**Point defects in crystals that contain germanium and their computed outward shift of the neighbours and maximum shift of a host atom**

Using GPAW 26.7.0 with LDA, the outward shift of the neighbours and maximum shift of a host atom were calculated for 10 point defects in crystals that contain germanium, and the table below presents them side by side.

```json
[
  {"crystal": "SiGe2Sn", "crystal structure": "Cm", "defect": "Ge-on-Si antisite (site 1 of 3), cell of 24 atoms", "mean outward shift of neighbours (Å)": 0.037, "max. shift of a host atom (Å)": 0.0},
  {"crystal": "Ge3C", "crystal structure": "P3m1", "defect": "Ge vacancy (next to 1 C), cell of 35 atoms", "mean outward shift of neighbours (Å)": 0.036, "max. shift of a host atom (Å)": 0.5},
  {"crystal": "Y2Ti2SiGe", "crystal structure": "P4mm", "defect": "Si vacancy, cell of 23 atoms", "mean outward shift of neighbours (Å)": 0.013, "max. shift of a host atom (Å)": 0.0},
  {"crystal": "WMoSi3Ge", "crystal structure": "P4mm", "defect": "Si-on-Ge antisite, cell of 24 atoms", "mean outward shift of neighbours (Å)": -0.021, "max. shift of a host atom (Å)": 0.0},
  {"crystal": "Si5Ge4Sn3", "crystal structure": "P3m1", "defect": "Ge-on-Sn antisite (site 3 of 3), cell of 36 atoms", "mean outward shift of neighbours (Å)": -0.135, "max. shift of a host atom (Å)": 0.1},
  {"crystal": "Si7Ge", "crystal structure": "R3m", "defect": "Ge vacancy, cell of 31 atoms", "mean outward shift of neighbours (Å)": -0.197, "max. shift of a host atom (Å)": 0.3},
  {"crystal": "SiGeO4", "crystal structure": "P2_1", "defect": "O vacancy (site 1 of 4), cell of 23 atoms", "mean outward shift of neighbours (Å)": -0.301, "max. shift of a host atom (Å)": 0.7},
  {"crystal": "SiGe4", "crystal structure": "C2/m", "defect": "Si vacancy, cell of 29 atoms", "mean outward shift of neighbours (Å)": -0.354, "max. shift of a host atom (Å)": 0.5},
  {"crystal": "SiGe", "crystal structure": "Pmm2", "defect": "Si vacancy (site 3 of 4), cell of 23 atoms", "mean outward shift of neighbours (Å)": -0.521, "max. shift of a host atom (Å)": 1.6},
  {"crystal": "Si7Ge6C", "crystal structure": "Cm", "defect": "Ge vacancy (site 2 of 6), cell of 27 atoms", "mean outward shift of neighbours (Å)": -0.573, "max. shift of a host atom (Å)": 2.0}
]
```

The outward shift of the neighbours ranges from -0.573 Å for the Ge vacancy in Si7Ge6C up to 0.037 Å for the Ge-on-Si antisite in SiGe2Sn, so these two crystals mark the smallest and the largest outward shift of the neighbours in the table. On the whole, the maximum shift of a host atom and the outward shift of the neighbours move in opposite directions: where the maximum shift of a host atom is larger, the outward shift of the neighbours is mostly smaller, with some exceptions. A counterexample is provided by the Ge vacancy in Ge3C, whose maximum shift of a host atom of 0.5 Å is larger than the 0.1 Å of the Ge-on-Sn antisite in Si5Ge4Sn3, while its outward shift of the neighbours (0.036 Å) is nevertheless larger than the -0.135 Å of the Ge-on-Sn antisite in Si5Ge4Sn3.